### Calculated band gap and effective electron mass of crystals of space group Pm

Here we give the band gap and effective electron mass of 10 crystals of space group Pm. The values come from HSE06 calculations in the unnamed code.

| crystal | band gap (eV) | electron mass (mₑ) |
|---|---|---|
| GdY3Sc4O12 | 6.30 | 1.9 |
| Gd3YSc4O12 | 6.18 | 1.6 |
| Si3Ge2SnN8 | 4.12 | 0.4 |
| Cs4Sn4BrCl11 | 3.81 | 0.9 |
| Si2Ge3SnN8 | 3.79 | 0.3 |
| Cs4Sn4Br5Cl7 | 3.61 | 0.8 |
| SiGe4SnN8 | 3.45 | 0.3 |
| Cu2SeC2SN2 | 3.27 | 0.5 |
| Ge5SnN8 | 3.11 | 0.2 |
| InCuSeS | 0.92 | 0.1 |

The band gap and the effective electron mass tend to rise together. A larger band gap usually comes with a larger effective electron mass. Among the departures from this tendency is Si2Ge3SnN8. Its band gap of 3.79 eV exceeds the 3.27 eV of Cu2SeC2SN2, whereas its effective electron mass (0.3 mₑ) is smaller than the 0.5 mₑ found for Cu2SeC2SN2. The band gap ranges from 0.92 eV for InCuSeS to 6.30 eV for GdY3Sc4O12.